# Crystals that contain tantalum: density of states near the Fermi level and Fermi velocity

Tabulated are calculated density of states near the Fermi level and Fermi velocity (LDA, VASP) for 8 crystals that contain tantalum. Structures were relaxed beforehand with PBEsol. The mean atomic mass is not a calculated result but follows from the formula.

```
crystal  structure  DOS within 0.2 eV of the Fermi level (states/eV per atom)  mean Fermi velocity (×10⁵ m/s)  mean atomic mass (u)
TaW2          Fmmm                                                       0.44                             8.2                 182.9
TaNb3        Fm-3m                                                       1.46                             5.3                 114.9
TaMoSnC       Pmm2                                                       0.51                             3.7                 101.9
TaWN2        P-6m2                                                       0.39                             5.8                  98.2
TaC        WC type                                                       0.80                             3.8                  96.5
TaNbAsP       Imm2                                                       0.16                             3.3                  94.9
TaVSiC         R3m                                                       0.90                             3.5                  68.0
TaAl3       I4/mmm                                                       0.15                             3.5                  65.5
```

Among these crystals, TaW2 shows the highest Fermi velocity and TaNbAsP the lowest, with 8.2 ×10⁵ m/s and 3.3 ×10⁵ m/s. Where the Fermi velocity is higher, the mean atomic mass is usually higher too. Compared with TaNbAsP, TaAl3 has a higher Fermi velocity, 3.5 ×10⁵ m/s against 3.3 ×10⁵ m/s, but a lower mean atomic mass, 65.5 u against 94.9 u. A mean Fermi velocity of 3.7 ×10⁵ m/s holds for the 3 crystals that contain carbon, compared with 5.2 ×10⁵ m/s for the others.